Computed width of the top valence band, minimum direct gap, volume per atom and density for a set of crystals of space group R-3

Listed in the table are the width of the top valence band, minimum direct gap, volume per atom and density of 6 crystals of space group R-3, computed with PBEsol using the unnamed code.

| crystal | top valence band width (eV) | minimum direct gap (eV) | volume per atom (Å³) | density (g/cm³) |
|---|---|---|---|---|
| C | 3.24 | 4.71 | 5.54 | 3.6 |
| CaSnS3 | 0.22 | 1.78 | 23.54 | 3.6 |
| TiZnO3 | 0.38 | 3.11 | 10.22 | 5.2 |
| MgSnO3 | 0.29 | 2.94 | 11.35 | 5.6 |
| HfSnO3 | 1.36 | 3.24 | 17.33 | 6.6 |
| ZnSnO3 | 0.27 | 1.52 | 11.41 | 6.8 |

The volume per atom is largest for CaSnS3 (23.54 Å³) and smallest for C (5.54 Å³). A larger volume per atom and a smaller width of the top valence band tend to go together in these crystals, even if not every crystal fits the pattern. One exception is worth pointing out: HfSnO3 has a larger volume per atom than MgSnO3 (17.33 Å³ against 11.35 Å³), but its width of the top valence band is larger, 1.36 eV compared with 0.29 eV.